# Table of net spin moments per atom for crystals of three elements

For 7 crystals of three elements, the table gives the net spin moments per atom as calculated in SIESTA 5.4.2 at the LDA level. The geometries used here come from earlier relaxations with PBE. The column for mean atomic mass comes from the formula, not from the calculations.

```
crystal   structure  net moment per atom (μB)  mean atomic mass (u)
NaCrTe2        R-3m                     0.750                  82.5
NaCrS2         R-3m                     0.750                  34.8
BaCo2As2     I4/mmm                     0.159                  81.0
Nb3CrN4        R-3m                     0.276                  48.3
Mn3SnN         R-3m                     0.000                  59.5
NaCrSe2        R-3m                     0.750                  58.2
MgNiO2         R-3m                     0.500                  28.7
```

The 3 crystals that contain sodium have a mean net spin moment per atom of 0.750 μB, the others a mean of 0.234 μB. Knowing the net spin moment per atom of a crystal in this table tells little about its mean atomic mass.